### Table of density of states near the Fermi level, mean nearest-neighbour distance and work function for films with (100) faces that contain carbon

Below are the density of states near the Fermi level, mean nearest-neighbour distance and work function of 8 films with (100) faces that contain carbon. All values were calculated with r2SCAN, using VASP.

<table>
<tr><th>crystal</th><th>crystal structure</th><th>film</th><th>DOS within 0.2 eV of the Fermi level (states/eV per atom)</th><th>mean nearest-neighbour distance (Å)</th><th>work function (eV)</th></tr>
<tr><td>LuNi2B2C(100)</td><td>I4/mmm</td><td>3.4 Å</td><td>0.560</td><td>1.80</td><td>4.566</td></tr>
<tr><td>Ta2W2CN3(100)</td><td>Imm2</td><td>5.8 Å</td><td>0.451</td><td>2.10</td><td>4.599</td></tr>
<tr><td>Sc3CoC4(100)</td><td>Immm</td><td>3.4 Å</td><td>0.848</td><td>1.77</td><td>3.276</td></tr>
<tr><td>Si3GeC2(100)</td><td>I-4m2</td><td>4.9 Å</td><td>0.278</td><td>1.95</td><td>5.077</td></tr>
<tr><td>SiC(100)</td><td>Pmma</td><td>4.5 Å</td><td>0.440</td><td>1.74</td><td>5.082</td></tr>
<tr><td>Nb2C(100)</td><td>Pnma</td><td>16.3 Å</td><td>0.471</td><td>2.16</td><td>3.241</td></tr>
<tr><td>YC2(100)</td><td>I4/mmm</td><td>5.4 Å</td><td>0.364</td><td>1.68</td><td>3.043</td></tr>
<tr><td>TiMoC(100)</td><td>I-4m2</td><td>4.2 Å</td><td>0.628</td><td>2.05</td><td>3.950</td></tr>
</table>

The largest mean nearest-neighbour distance belongs to Nb2C(100) (2.16 Å), the smallest mean nearest-neighbour distance to YC2(100) (1.68 Å). The mean nearest-neighbour distance does not follow the density of states near the Fermi level in any evident way in this table.